**Computed change in volume per atom and maximum gap near the Fermi level for a set of point defects in crystals that contain oxygen**

Here the calculated change in volume per atom and maximum gap near the Fermi level are shown for 10 point defects in crystals that contain oxygen. The values come from r2SCAN calculations carried out in VASP.

```
crystal      crystal structure                      defect  change in volume (%)  max. gap near the Fermi level (eV)
Mg2ZnCdS2O2                 Pm                       25% N                 1.218                                0.35
Sr2NiWO6                  I4/m  Fe-doped, cell of 40 atoms                -0.234                                0.45
K3NbO8                   I-42m  Rb-doped, cell of 48 atoms                 1.332                                3.32
Si3Bi2O9                P6_3/m  Sb-doped, cell of 28 atoms                -0.548                                4.35
TaNO                    P2_1/c                     12.5% S                 5.014                                2.00
ScAl3O6                     R3                     16.7% N                 2.806                                3.10
ZrTi3O8                     Pm  Ta-doped, cell of 24 atoms                 3.244                                3.50
Mg2V2O7                    P-1                    3.57% As                 1.615                                1.13
Ca3PbO                   Pm-3m   N-doped, cell of 35 atoms                 0.472                                0.22
Al2CO                    P-6m2   N-doped, cell of 32 atoms                 0.233                                2.35
```

The values in the table do not show any clear tendency linking the maximum gap near the Fermi level with the change in volume per atom. At 5.014 %, the change in volume per atom of TaNO with 12.5% S is the largest in this set, while Sb-doped Si3Bi2O9 has the smallest change in volume per atom, -0.548 %.